**Table of mean nearest-neighbour distance and density for crystals that contain nitrogen**

This table covers mean nearest-neighbour distance and density for 7 crystals that contain nitrogen. The numbers come from calculations. They were run in SevenNet with SevenNet-0.

| crystal | mean nearest-neighbour distance (Å) | density (g/cm³) |
|---|---|---|
| TaNbN2 (P-3m1) | 2.21 | 11.406 |
| YAl2Ga2N5 (R3m) | 2.13 | 5.723 |
| MgSnN2 (R3m) | 2.07 | 4.898 |
| HfZnN2 (P3m1) | 2.05 | 9.172 |
| Al2Ga2AsN3 (P3m1) | 1.99 | 4.800 |
| AlGa5N6 (P3m1) | 1.95 | 5.508 |
| Si2GeN4 (Pm) | 1.76 | 3.896 |

- A larger mean nearest-neighbour distance mostly goes with a higher density. The link is not strict.
- YAl2Ga2N5 and HfZnN2 break this trend. YAl2Ga2N5 has the larger mean nearest-neighbour distance of the two, 2.13 Å against 2.05 Å. Yet its density is lower: 5.723 g/cm³ against 9.172 g/cm³.
- Among these crystals, TaNbN2 has the highest density. Si2GeN4 has the lowest one.